### Defect formation energy and outward shift of the neighbours across point defects in crystals that contain nitrogen

Calculations with PET-MAD-S 1.6 in UPET 0.3.1 supplied the defect formation energy and outward shift of the neighbours shown for the 19 point defects in crystals that contain nitrogen in this table.

| crystal | crystal structure | defect | defect formation energy (eV) | mean outward shift of neighbours (Å) |
|---|---|---|---|---|
| GaIn2As2N | P3m1 | N-on-As antisite (next to 4 In), cell of 24 atoms | 0.61 | -0.317 |
| Mg3Al2N4 | C2/c | Al-on-Mg antisite (6-fold site), cell of 36 atoms | 1.02 | -0.081 |
| Ti3InN4 | Pm-3m | Ti-on-In antisite, cell of 32 atoms | -6.09 | -0.060 |
| TiMo7N8 | P3m1 | N vacancy (site 3 of 4), cell of 31 atoms | 2.12 | -0.046 |
| TaNbN2 | P-6m2 | N vacancy, cell of 47 atoms | 1.60 | -0.043 |
| NbMoCN | P3m1 | Mo-on-Nb antisite, cell of 36 atoms | 1.43 | -0.032 |
| ZrTa2Nb3N6 | Cm | N vacancy (next to 5 Nb and 1 Zr), cell of 35 atoms | 2.15 | -0.018 |
| Ti2NbMoN4 | P-3m1 | Mo-on-Nb antisite, cell of 32 atoms | 0.91 | -0.012 |
| Ti2NbN3 | Immm | N vacancy (site 1 of 2), cell of 29 atoms | 1.89 | 0.002 |
| Ta2N | P-31m | N vacancy (site 1 of 2), cell of 26 atoms | 3.23 | 0.006 |
| ZrHf2Ti2N5 | C2/m | N vacancy (next to 3 Hf, 2 Ti and 1 Zr), cell of 29 atoms | 3.16 | 0.014 |
| YInN2 | P4/mmm | Y-on-In antisite, cell of 32 atoms | -4.41 | 0.021 |
| ScAlN2 | R-3m | N vacancy (next to 6 Sc), cell of 31 atoms | 5.05 | 0.036 |
| ScInN2 | R-3m | In-on-Sc antisite, cell of 28 atoms | 4.81 | 0.037 |
| Zr6CN5 | P-3m1 | N vacancy (site 2 of 3), cell of 35 atoms | 3.01 | 0.046 |
| HfTi5N6 | P-3m1 | Ti vacancy (site 3 of 3), cell of 47 atoms | 2.99 | 0.069 |
| Zr2HfTiN4 | R3m | Hf vacancy, cell of 31 atoms | 2.68 | 0.090 |
| TaNbN | P31m | Ta vacancy, cell of 26 atoms | 2.66 | 0.100 |
| Ta2NbN3 | Pmc2_1 | Nb vacancy, cell of 23 atoms | 3.87 | 0.108 |

As a rule, though with exceptions, a crystal whose outward shift of the neighbours is larger also has a higher defect formation energy. Among the crystals that break the pattern are the Y-on-In antisite in YInN2 and the N vacancy in TiMo7N8, where a larger outward shift of the neighbours for the Y-on-In antisite in YInN2 (0.021 Å against -0.046 Å) goes with a lower defect formation energy (-4.41 eV against 2.12 eV). The same pattern is broken again by the Ta vacancy in TaNbN and the N vacancy in Ta2N. Here the Ta vacancy in TaNbN shows the larger outward shift of the neighbours (0.100 Å, while the N vacancy in Ta2N has 0.006 Å), and still the defect formation energy of the Ta vacancy in TaNbN, 2.66 eV, is lower than the 3.23 eV of the N vacancy in Ta2N. The 4 crystals that contain indium have a mean defect formation energy of -1.27 eV, while the remaining ones average 2.52 eV.

All defects are treated as neutral, with energies given for atoms exchanged with the pure elements.